For 9 crystals that contain fluorine, the band gaps listed here were calculated with revTPSS, using VASP. Prior to the calculations, r2SCAN was used to relax the crystal structures. Unlike the other columns, the mean atomic mass comes from the formula, not from the calculations.

| crystal | structure | mean atomic mass (u) | band gap (eV) |
|---|---|---|---|
| FeSbO2F2 | C2/c | 41 | 0.8 |
| BeF2 | P3_121 | 16 | 9.0 |
| CdF2 | fluorite | 50 | 3.2 |
| VCuCl2F | P2/m | 41 | 0.7 |
| Cs2PbF6 | Fm-3m | 65 | 4.2 |
| PbF2 | Pnma | 82 | 4.3 |
| MgPbF6 | P4/mmm | 43 | 0.0 |
| AgHF2 | R-3m | 37 | 1.6 |
| CsRbAg2F6 | I422 | 55 | 0.0 |

No clear connection between the mean atomic mass and the band gap appears in these data.

Whether every one of these crystals can be made is not something these calculations reveal, and some exist only on paper.